The table below lists the shear modulus, transverse speed of sound and density of 10 crystals that contain arsenic, as calculated with PET-OMAD-S in UPET 0.3.1.

```
crystal              shear modulus (GPa)  transverse speed of sound (km/s)  density (g/cm³)
KSn2AsBr2 (P-6m2)                  10.68                              1.50              4.7
Ag6AsPS8 (Pm)                      15.09                              1.75              4.9
SrBiAsS6 (P312)                    14.50                              1.87              4.1
GaIn4Sb3AsP (Cm)                   21.98                              1.99              5.5
AlIn6As2P5 (I4mm)                  28.14                              2.20              5.8
Al2In3As5 (Imm2)                   28.04                              2.38              4.9
Al2InBSb2As2 (Amm2)                30.51                              2.49              4.9
GaIn2AsN2 (Imm2)                   39.68                              2.50              6.4
Y4BiAs3 (Pm-3m)                    42.86                              2.58              6.4
Ga4AsP3 (P-43m)                    41.78                              3.06              4.5
```

For most pairs of crystals in the table, the one whose transverse speed of sound is higher also has the higher shear modulus. A counterexample appears with SrBiAsS6 and Ag6AsPS8: with 1.87 km/s against 1.75 km/s, SrBiAsS6 has the higher transverse speed of sound, and still its shear modulus is lower, at 14.50 GPa compared with 15.09 GPa. A mean transverse speed of sound of 2.52 km/s is found for the 3 crystals that contain gallium, and one of 2.11 km/s for the remaining crystals. Some of these crystals exist only on paper, and calculations like these cannot show whether all of them can be made.